The table below lists the lattice parameter a and density of 18 crystals of space group P-6m2 that contain chlorine. All values were calculated with PBE+D3(BJ) using GPAW.

| crystal | a (Å) | density (g/cm³) |
|---|---|---|
| TaWP2Cl2 | 2.998 | 8.0 |
| TaBiAs2Cl2 | 3.141 | 7.9 |
| RuWAs2Cl2 | 3.040 | 7.8 |
| CrWAs2Cl2 | 2.974 | 7.4 |
| VWAs2Cl2 | 2.970 | 7.3 |
| TaMoN2Cl2 | 3.078 | 7.2 |
| TaSbAs2Cl2 | 3.274 | 7.0 |
| WMoP2Cl2 | 3.031 | 6.7 |
| NbBiAs2Cl2 | 3.160 | 6.7 |
| TaMoP2Cl2 | 3.085 | 6.6 |
| BiSbAs2Cl2 | 3.364 | 6.5 |
| VWP2Cl2 | 2.930 | 6.3 |
| VBiAs2Cl2 | 3.159 | 6.3 |
| NbFeAs2Cl2 | 3.088 | 5.7 |
| MnCdAsCl | 4.542 | 4.7 |
| MgCdAsCl | 4.543 | 4.1 |
| NbSbP2Cl2 | 3.698 | 4.1 |
| CaCdAsCl | 4.650 | 3.9 |

The lattice parameter a of CaCdAsCl, 4.650 Å, is the largest in the table, while that of VWP2Cl2, 2.930 Å, is the smallest. Crystals with a larger lattice parameter a tend to have a lower density.

An exception is TaBiAs2Cl2. Its lattice parameter a (3.141 Å) is larger than that of VWP2Cl2 (2.930 Å), while its density (7.9 g/cm³) is higher than that of VWP2Cl2 (6.3 g/cm³). If we take the 3 crystals that contain cadmium, their mean lattice parameter a is 4.578 Å. For the remaining crystals it is 3.133 Å.